The table below lists the formation energy, density and volume per atom I have calculated so far for 13 crystals that contain gallium, using MACE-MPA-0 in MACE.

| crystal | structure | formation energy (eV/atom) | density (g/cm³) | volume per atom (Å³) |
|---|---|---|---|---|
| Al2Ga3InAs6 | P3m1 | -0.36 | 4.7 | 24.504 |
| AlGaIn2As2N2 | P2 | -0.18 | 5.6 | 18.843 |
| AlGa3P2N2 | Cm | -0.39 | 4.3 | 15.708 |
| Al4GaAsP4 | Cm | -0.57 | 2.9 | 21.232 |
| Ga2Pt | antifluorite | -0.60 | 10.2 | 18.072 |
| Ga2Cd3Pt3 | Pmm2 | -0.26 | 11.9 | 18.450 |
| Mn2GaB | Pmn2_1 | -0.09 | 7.0 | 11.285 |
| Sc3GaO6 | R32 | -3.22 | 4.3 | 11.485 |
| AlGaSbP | P222_1 | -0.29 | 4.2 | 24.882 |
| Ga2InAs3 | C222_1 | -0.30 | 5.2 | 25.708 |
| Al2Ga2AsP2N | Cm | -0.50 | 3.9 | 18.382 |
| GaSbN2 | P3m1 | 0.12 | 5.3 | 17.263 |
| GaIn3Sb4 | Cm | -0.13 | 5.4 | 34.446 |

As far as these results go, there is no clear link between volume per atom and density. To obtain the density in g/cm³, I take the mean atomic mass in u, divide it by the volume per atom in Å³ and multiply the result by 1.6605.